The table lists 11 crystals of space group P-3m1 with their shear modulus, elastic constant C11 and elastic constant C12. We calculated these values with PET-OMat-S+D3(BJ), using UPET.

| crystal | shear modulus (GPa) | C11 (GPa) | C12 (GPa) |
|---|---|---|---|
| GaInSe2 | 15.49 | 71.77 | 24.22 |
| HfSeS | 28.60 | 126.08 | 26.58 |
| Bi3TeSe2 | 14.73 | 60.67 | 26.66 |
| ZrHfS4 | 28.39 | 131.34 | 28.93 |
| ZrSnSe2S2 | 24.10 | 112.83 | 29.60 |
| SnSeS | 16.72 | 103.77 | 33.78 |
| K3LiCr2O8 | 14.98 | 61.17 | 35.22 |
| HfSnS4 | 26.39 | 142.01 | 37.50 |
| Pt2SnS6 | 34.12 | 176.37 | 51.03 |
| Pt3SnS8 | 39.54 | 186.46 | 53.51 |
| YIn5N6 | 92.15 | 298.18 | 96.90 |

At 96.90 GPa, YIn5N6 shows the highest elastic constant C12 of the set. GaInSe2 shows the lowest, with 24.22 GPa. A higher elastic constant C12 usually goes with a higher elastic constant C11 in this set.

An exception appears for K3LiCr2O8 and HfSeS. Their elastic constants C12 are 35.22 GPa and 26.58 GPa, so the elastic constant C12 of K3LiCr2O8 is higher. Their elastic constants C11 are 61.17 GPa and 126.08 GPa, so the elastic constant C11 of K3LiCr2O8 is lower. The comparison of Bi3TeSe2 with GaInSe2 gives another counterexample. For Bi3TeSe2, the elastic constant C12 is 26.66 GPa, and for GaInSe2, it is 24.22 GPa. Despite the higher elastic constant C12, Bi3TeSe2 has an elastic constant C11 of 60.67 GPa, which is lower than the 71.77 GPa of GaInSe2. For the 5 crystals that contain selenium, the elastic constant C12 averages 28.17 GPa. For the others, it averages 50.52 GPa.